Computed work function, density of states near the Fermi level, surface energy and mean nearest-neighbour distance for a set of films with (100) faces that contain oxygen

Using the unnamed code, we computed the work function, density of states near the Fermi level, surface energy and mean nearest-neighbour distance of 14 films with (100) faces that contain oxygen at the PBEsol level. The results are listed in the table.

| crystal | crystal structure | film | work function (eV) | DOS within 0.2 eV of the Fermi level (states/eV per atom) | surface energy (J/m²) | mean nearest-neighbour distance (Å) |
|---|---|---|---|---|---|---|
| WSiO4(100) | Cmmm | 9.5 Å | 5.32 | 0.113 | 1.7 | 1.82 |
| ThAgPO(100) | P4/nmm | 9.9 Å | 3.39 | 0.121 | 1.6 | 2.41 |
| TiWO4(100) | Pmma | 7.9 Å | 4.52 | 0.242 | 1.1 | 1.86 |
| Co3Pd2PtO6(100) | C2/m | 14.7 Å | 4.90 | 0.441 | 1.8 | 1.90 |
| TiNbO4(100) | Cmmm | 6.6 Å | 4.69 | 0.451 | 0.6 | 1.89 |
| TaNbVWO8(100) | Imm2 | 10.0 Å | 4.00 | 0.457 | 1.2 | 1.90 |
| TaMoO4(100) | Cmmm | 13.9 Å | 4.35 | 0.474 | 1.0 | 1.96 |
| La2Co2Se2O3(100) | I4/mmm | 6.0 Å | 3.35 | 0.475 | 0.9 | 2.19 |
| VMnO4(100) | Cmmm | 12.6 Å | 6.24 | 0.481 | 0.8 | 1.82 |
| NbWO4(100) | Cmmm | 14.0 Å | 4.85 | 0.514 | 1.5 | 1.96 |
| CaRuO3(100) | Pnma | 8.3 Å | 4.53 | 0.567 | 1.4 | 2.00 |
| TiIrO4(100) | Cmmm | 9.6 Å | 5.90 | 0.619 | 1.5 | 1.92 |
| CaCu2O3(100) | Pmmn | 6.1 Å | 4.00 | 0.750 | 0.8 | 1.90 |
| Ba2IrO4(100) | I4/mmm | 6.0 Å | 3.19 | 0.795 | 1.0 | 2.21 |

In general, the work function decreases as the mean nearest-neighbour distance increases, so that a larger mean nearest-neighbour distance mostly goes with a smaller work function. Comparing TiIrO4(100) and TiWO4(100) shows a deviation from this behaviour, since TiIrO4(100) combines a larger mean nearest-neighbour distance (1.92 Å against 1.86 Å) with a work function that is larger (5.90 eV against 4.52 eV). Among the crystals considered, VMnO4(100) has the largest work function (6.24 eV), whereas Ba2IrO4(100) has the smallest work function (3.19 eV). The mean nearest-neighbour distance of TiIrO4(100) (1.92 Å) is close to that of CaCu2O3(100) (1.90 Å), while the work function of TiIrO4(100) (5.90 eV) departs clearly from that of CaCu2O3(100) (4.00 eV).